This section treats 11 crystals of three elements. The table gives their density, bulk modulus and Poisson's ratio, each computed with PET-OMAD-S in UPET.

| crystal | density (g/cm³) | bulk modulus (GPa) | Poisson's ratio |
|---|---|---|---|
| TiTaC2 (R-3m) | 10.07 | 261.2 | 0.2412 |
| TaNbP2 (Pmm2) | 8.99 | 189.5 | 0.2601 |
| TaInO4 (P2/c) | 8.24 | 175.4 | 0.3273 |
| Al4Ni3Pt (Im-3m) | 7.94 | 164.6 | 0.3574 |
| CaPb3Se4 (Pm-3m) | 7.30 | 47.9 | 0.2873 |
| InBAs2 (R3m) | 5.62 | 69.0 | 0.2979 |
| ZnSnAs2 (I-42d) | 5.53 | 58.2 | 0.2857 |
| Al6Cu2Ir (P2/m) | 5.48 | 111.3 | 0.2926 |
| Ca2MgPd2 (Immm) | 4.78 | 57.2 | 0.3034 |
| Ca4TeSe3 (Pm-3m) | 4.06 | 45.8 | 0.2316 |
| LaSc3P4 (Pm-3m) | 4.00 | 72.1 | 0.2613 |

The density spans a range from 4.00 g/cm³ for LaSc3P4 to 10.07 g/cm³ for TiTaC2. Crystals with a higher bulk modulus mostly have a higher density as well. Compare LaSc3P4 with CaPb3Se4. The bulk modulus of LaSc3P4 is higher (72.1 GPa against 47.9 GPa), while its density is lower (4.00 g/cm³ against 7.30 g/cm³).